Calculated maximum shift of a host atom and defect formation energy of point defects in crystals that contain germanium

Calculated with PBE in GPAW, the maximum shift of a host atom and defect formation energy of 8 point defects in crystals that contain germanium are collected in the table below.

| crystal | crystal structure | defect | max. shift of a host atom (Å) | defect formation energy (eV) |
|---|---|---|---|---|
| Si5Ge3C2 | C2 | Ge-on-Si antisite (site 2 of 3), cell of 30 atoms | 0.04 | 0.050 |
| SiGe7 | Amm2 | Si-on-Ge antisite (site 2 of 5), cell of 32 atoms | 0.05 | 0.095 |
| Si5Ge6Sn | P3m1 | Sn-on-Ge antisite (site 6 of 6), cell of 36 atoms | 0.13 | 0.337 |
| GePb | zinc blende | Pb-on-Ge antisite, cell of 32 atoms | 0.18 | 0.632 |
| TaGe2 | P6_222 | H interstitial, cell of 28 atoms | 0.19 | 0.898 |
| Si3Ge | P2_1/m | H interstitial, cell of 33 atoms | 0.45 | 1.474 |
| SiGe | Cm | Si vacancy (site 5 of 5), cell of 29 atoms | 0.28 | 3.141 |
| Zr3GeO8 | I-42m | Zr vacancy (8-fold site), cell of 23 atoms | 0.28 | 16.595 |

The maximum shift of a host atom ranges from 0.04 Å for the Ge-on-Si antisite in Si5Ge3C2 to 0.45 Å for the H interstitial in Si3Ge. Taken over the whole table, a larger maximum shift of a host atom is mostly found together with a higher defect formation energy. The tendency does not hold for the Zr vacancy in Zr3GeO8 and the H interstitial in Si3Ge. Of the two, the Zr vacancy in Zr3GeO8 has the higher defect formation energy (16.595 eV against 1.474 eV), while its maximum shift of a host atom is smaller: 0.28 Å against 0.45 Å.